### Density and lattice thermal conductivity at 300 K across crystals that contain calcium

Below are 9 crystals that contain calcium with their density and lattice thermal conductivity at 300 K, each calculated with PET-MAD-S 1.6 using UPET.

\begin{tabular}{lrrr}
\hline
crystal & structure & density (g/cm³) & lattice thermal conductivity at 300 K (W/(m K)) \\
\hline
CaCd2As2 & P-3m1 & 5.689 & 2.43 \\
BaCa2Sb2 & P-3m1 & 3.921 & 2.80 \\
CaMg2Sb2 & P-3m1 & 3.881 & 4.77 \\
RbCaSb & P4/nmm & 3.356 & 1.86 \\
SrCaS2 & P4/mmm & 3.118 & 9.84 \\
CaSe & P6\_3/mmc & 3.088 & 12.43 \\
CaCO3 & R-3c & 2.703 & 3.29 \\
CaS & rock salt & 2.579 & 24.33 \\
Ca2Si & antifluorite & 1.964 & 8.55 \\
\hline
\end{tabular}

The lattice thermal conductivity at 300 K ranges from 1.86 W/(m K) for RbCaSb to 24.33 W/(m K) for CaS. Where the lattice thermal conductivity at 300 K is higher, the density is mostly lower. One exception: BaCa2Sb2 has a higher lattice thermal conductivity at 300 K than RbCaSb (2.80 W/(m K) against 1.86 W/(m K)), while its density is higher (3.921 g/cm³ against 3.356 g/cm³). The 3 crystals that contain antimony have a mean lattice thermal conductivity at 300 K of 3.14 W/(m K), the others one of 10.14 W/(m K).